**Band gap and volume per atom across crystals that contain calcium**

The table below lists the band gap and volume per atom of 16 crystals that contain calcium, calculated with LDA in CP2K 2026.2. The mean atomic mass in the table is not a calculated result but follows directly from the chemical formula.

| crystal | structure | band gap (eV) | volume per atom (Å³) | mean atomic mass (u) |
|---|---|---|---|---|
| CaZn5 | P6/mmm | 0.0 | 16.11 | 61 |
| Ca3AsBr3 | Pm-3m | 1.5 | 27.87 | 62 |
| Ca2GaSb | Amm2 | 0.0 | 25.99 | 68 |
| Ca2TiVO6 | P4/mmm | 0.0 | 10.70 | 27 |
| Ca3AsCl3 | Pm-3m | 1.6 | 25.48 | 43 |
| Ca2PI | R-3m | 1.4 | 27.76 | 60 |
| Ca6As2PI3 | C2/m | 1.4 | 28.51 | 67 |
| Ca2NCl | R-3m | 2.3 | 17.94 | 32 |
| Ca3PN | Pm-3m | 0.5 | 19.93 | 33 |
| Ca2Si | antifluorite | 0.4 | 29.23 | 36 |
| Rb2Ca2BrCl5 | Cmmm | 4.5 | 29.63 | 51 |
| CaTe | P6_3/mmc | 1.7 | 37.34 | 84 |
| CaMgC2O6 | R-3 | 5.1 | 10.35 | 18 |
| Ca4TeSe3 | Pm-3m | 1.6 | 26.10 | 66 |
| CaO | rock salt | 3.4 | 13.24 | 28 |
| Ca2BrN | R-3m | 2.4 | 19.29 | 44 |

As a rule, though with exceptions, a crystal whose mean atomic mass is higher also has a larger volume per atom. Not every pair follows it, however. For Ca2GaSb the mean atomic mass is 68 u and for Rb2Ca2BrCl5 it is 51 u, so Ca2GaSb has the higher mean atomic mass, but its volume per atom of 25.99 Å³ is smaller than the 29.63 Å³ found for Rb2Ca2BrCl5. A near match in mean atomic mass (61 u for CaZn5, 62 u for Ca3AsBr3) does not carry over to the volume per atom, which is 16.11 Å³ for CaZn5 and 27.87 Å³ for Ca3AsBr3. The calculations leave open whether all of these crystals can be prepared, and some of them exist only as computed structures.